Calculations with HSE06 in the unnamed code yield the formation energy, band gap and mean nearest-neighbour distance for 7 crystals of space group C2/m. These values make up the table. The mean atomic mass in the table comes from the chemical formula, not from the calculations.

```
crystal,mean atomic mass (u),formation energy (eV/atom),band gap (eV),mean nearest-neighbour distance (Å)
Cd2Ge3,88.54,0.319,0.00,2.736
Zn2Ge3,69.73,0.284,0.00,2.614
La2ScInO6,53.36,-3.121,5.74,2.145
Mg2Ge3,53.30,0.082,0.00,2.869
La2ScGaO6,48.85,-3.234,5.58,2.070
La2ScAlO6,44.58,-3.546,5.49,2.024
Mg2C3,16.93,0.174,2.36,1.684
```

The series La2ScAlO6 5.49 eV, La2ScGaO6 5.58 eV, La2ScInO6 5.74 eV replaces one element by its heavier homologues. Each replacement raises the band gap. The band gap mostly falls as the formation energy rises. Compare La2ScInO6 with La2ScAlO6. The formation energy is -3.121 eV/atom for La2ScInO6 and -3.546 eV/atom for La2ScAlO6. The band gap, however, is 5.74 eV for La2ScInO6 and 5.49 eV for La2ScAlO6, so it is larger for La2ScInO6. The 3 crystals that contain lanthanum have a mean band gap of 5.60 eV. The others average 0.59 eV.